Listed here are the net spin moment per atom and degree of spin polarisation near the Fermi level of 7 crystals of space group Cmmm, as obtained from BLYP calculations run in SIESTA. Before these calculations, all structures were relaxed with PBE.

| crystal | net moment per atom (μB) | degree of spin polarisation (%) |
|---|---|---|
| NbRuO4 | 0.15 | 41.6 |
| TiVO4 | 0.17 | 99.8 |
| HfVO4 | 0.17 | 100.0 |
| VWO4 | 0.34 | 55.9 |
| Ni3Cu | 0.38 | 67.4 |
| CrCuF4 | 0.50 | 98.5 |
| Ni5Pt | 0.60 | 76.9 |

The degree of spin polarisation near the Fermi level does not follow the net spin moment per atom in any clear way here.